How crystals of the CsCl type compare in Fermi velocities

GPAW 26.7.0 calculations at the PBEsol level supplied the Fermi velocities of the 14 crystals of the CsCl type collected here. The mean atomic mass is not a calculated result. It follows directly from the chemical formula.

```
crystal  mean Fermi velocity (×10⁵ m/s)  mean atomic mass (u)
NaS                               5.186                 27.52
MgTi                              2.062                 36.09
ScNi                              6.098                 51.82
ScZn                              3.352                 55.17
ZnCo                              2.106                 62.16
NbCo                              3.223                 75.92
MnPd                              5.915                 80.68
NiAg                              2.339                 83.28
ZnRh                              4.562                 84.14
LiPt                              9.902                101.01
TiTa                              3.812                114.41
TaCo                              2.598                119.94
ZnIr                              4.634                128.80
CuPt                              3.063                129.31
```

No other crystal in the table reaches the Fermi velocity of LiPt, 9.902 ×10⁵ m/s, and none falls below that of MgTi, 2.062 ×10⁵ m/s. As far as this table goes, Fermi velocity and mean atomic mass appear unrelated.